### Crystals of space group Amm2 that contain nitrogen: calculated density, lattice parameter a and lattice parameter b

For 6 crystals of space group Amm2 that contain nitrogen, the density, lattice parameter a and lattice parameter b were calculated with optPBE-vdW in VASP 6.6.1. The results are given in the following table.

| crystal | density (g/cm³) | a (Å) | b (Å) |
|---|---|---|---|
| ZrW2MoN2 | 11.945 | 3.00 | 7.08 |
| ZrNbW2N2 | 11.621 | 3.05 | 7.06 |
| ZrVW2N2 | 11.414 | 3.01 | 7.15 |
| ZrTiW2N2 | 11.007 | 3.05 | 7.09 |
| Sc3AlN4 | 3.204 | 3.43 | 8.28 |
| ScAl3N4 | 3.126 | 3.21 | 7.64 |

A tendency is apparent: where the lattice parameter a is larger, the density is usually lower. This does not hold for ZrNbW2N2 and ZrVW2N2. The lattice parameter a is 3.05 Å for ZrNbW2N2 and 3.01 Å for ZrVW2N2, whereas the density is 11.621 g/cm³ for ZrNbW2N2 and 11.414 g/cm³ for ZrVW2N2, so that the density of ZrNbW2N2 is higher. Of the crystals in the table, Sc3AlN4 has the largest lattice parameter a, at 3.43 Å, and ZrW2MoN2 has the smallest, at 3.00 Å.